# Table of density of states near the Fermi level, change in volume per atom and substitution energy for point defects in crystals that contain manganese

Here you find calculated density of states near the Fermi level, change in volume per atom and substitution energy for 9 point defects in crystals that contain manganese. The method is PBEsol, and the program is the unnamed code.

```
crystal      crystal structure                      defect  DOS within 0.4 eV of the Fermi level (states/eV per atom)  change in volume (%)  substitution energy (eV)
Ti2MnFeO6                   R3  Co-doped, cell of 40 atoms                                                        0.4                  -1.0                      1.03
Mn2Ge                 P6_3/mmc  Si-doped, cell of 36 atoms                                                        1.0                  -0.6                     -0.67
MnB2                    P6/mmm  Cd-doped, cell of 24 atoms                                                        0.3                   6.5                      5.54
MnCu2SnS4                I-42m  Cd-doped, cell of 32 atoms                                                        0.2                   2.7                      0.00
CsMn2P2                 I4/mmm   K-doped, cell of 25 atoms                                                        0.7                  -1.5                      0.20
MnAl12                    Im-3  Co-doped, cell of 52 atoms                                                        0.3                   0.0                      0.12
MnAlGe                  P4/nmm  Ni-doped, cell of 24 atoms                                                        0.5                  -1.7                      0.30
Hf2Mn                    Fd-3m  Co-doped, cell of 24 atoms                                                        0.9                   0.1                     -0.51
MnFe3Ni2Pt2               Pmmm  Pd-doped, cell of 32 atoms                                                        1.1                  -0.1                      0.51
```

In this table, density of states near the Fermi level and substitution energy show no clear relation. The substitution energy is highest for Cd-doped MnB2 (5.54 eV) and lowest for Si-doped Mn2Ge (-0.67 eV). Defect energies here refer to the pure elements as the source and sink of atoms. The defects are neutral.